Films with (100) faces that contain tellurium: ionisation energy and band gap

The table below lists the ionisation energy and band gap of 9 films with (100) faces that contain tellurium. I calculated all values with r2SCAN in the unnamed plane-wave code.

```
crystal             crystal structure    film  ionisation energy (eV)  band gap (eV)
Cu2GeTeS2(100)                   Imm2   3.9 Å                   4.900           0.67
GeSn4Te5(100)                      I4  14.7 Å                   4.488           0.75
MgZn2Hg2Te5(100)                I-4m2   6.7 Å                   5.145           1.18
Mg2Cd2HgTeSe4(100)                 C2   4.8 Å                   5.911           1.65
MgAg2GeTe4(100)                 I-42m   6.3 Å                   5.628           1.66
ZnCd2Te3(100)                    Imm2   6.7 Å                   5.485           1.99
Zn2CdTe3(100)                   I-4m2   8.8 Å                   5.443           2.06
ZnCd4Te4Se(100)                 I-4m2   4.5 Å                   5.589           2.16
TeO2(100)                    P4_12_12   7.3 Å                   6.025           3.43
```

I see a general tendency for the ionisation energy to be higher when the band gap is larger. It is a tendency, not a law. Zn2CdTe3(100) and Mg2Cd2HgTeSe4(100) break the pattern. With 2.06 eV, Zn2CdTe3(100) has the larger band gap (against 1.65 eV for Mg2Cd2HgTeSe4(100)), while its ionisation energy of 5.443 eV is lower than the 5.911 eV of Mg2Cd2HgTeSe4(100).